### Elastic constant C44 and bulk modulus for crystals that contain oxygen

Calculated values of elastic constant C44 and bulk modulus are given below for 10 crystals that contain oxygen. All calculations used BEEF-vdW and were run in VASP.

| crystal | structure | C44 (GPa) | bulk modulus (GPa) |
|---|---|---|---|
| Sr2NbAlO6 | Fm-3m | 118.6 | 163 |
| CaBiAsO6 | P312 | 36.5 | 91 |
| Sr2PbO4 | I4/mmm | 46.6 | 88 |
| Y3AlO | Pm-3m | 50.5 | 85 |
| Y3GaO | Pm-3m | 43.9 | 84 |
| Y3InO | Pm-3m | 47.9 | 81 |
| Ca3SiO | Pm-3m | 49.7 | 58 |
| Ca6SiGeO2 | P4/mmm | 49.2 | 56 |
| Ca3GeO | Pm-3m | 48.5 | 54 |
| Ba3InO | Pm-3m | 19.0 | 31 |

For this set of crystals, knowing the bulk modulus gives little guide to the elastic constant C44. These results say nothing about whether every crystal listed can be synthesised. Some are known only from calculation.